**Maximum gap near the Fermi level, change in volume per atom and distance to the site's neighbours of point defects in crystals that contain oxygen**

What follows is a table of maximum gap near the Fermi level, change in volume per atom and distance to the site's neighbours for 11 point defects in crystals that contain oxygen, computed with PBEsol in Quantum ESPRESSO 7.5.

```
crystal    crystal structure                                            defect  max. gap near the Fermi level (eV)  change in volume (%)  mean distance to neighbours (Å)
CO2                 P4_12_12                                            25% Sb                               2.819                 31.71                            2.047
SiGeO4                P2_1/c                                          16.7% In                               2.648                  4.97                            2.061
Si3GeO8                 Cmmm                                          8.33% Sb                               2.580                  4.30                            2.034
RbAuO                 I4/mmm                                             25% F                               0.825                  3.31                            2.614
GeO2                P4_2/mnm  6.25% F, −1.6% biaxial strain in the (001) plane                               1.244                  2.50                            2.049
ZrO2                  P2_1/c                         Y-doped, cell of 24 atoms                               3.798                  2.40                            2.265
Sr2HfTiO6               I4/m                        Nb-doped, cell of 40 atoms                               2.930                  1.25                            1.985
KTaO3       cubic perovskite                                          14.3% Ba                               2.264                  1.05                            2.811
Sc2O3                  P-3m1                                           5.56% N                               2.734                  0.33                            2.387
Ta2O5                   Cmmm                                             25% W                               1.039                 -1.09                            1.963
K3NbO8                 I-42m                        Na-doped, cell of 48 atoms                               2.810                 -1.57                            2.687
```

The distance to the site's neighbours is largest for KTaO3 with 14.3% Ba (2.811 Å) and smallest for Ta2O5 with 25% W (1.963 Å). In this table the change in volume per atom and the distance to the site's neighbours show no clear relation to each other. Averaged over the 3 crystals that contain germanium, the distance to the site's neighbours is 2.048 Å. For the remaining crystals the mean is 2.345 Å.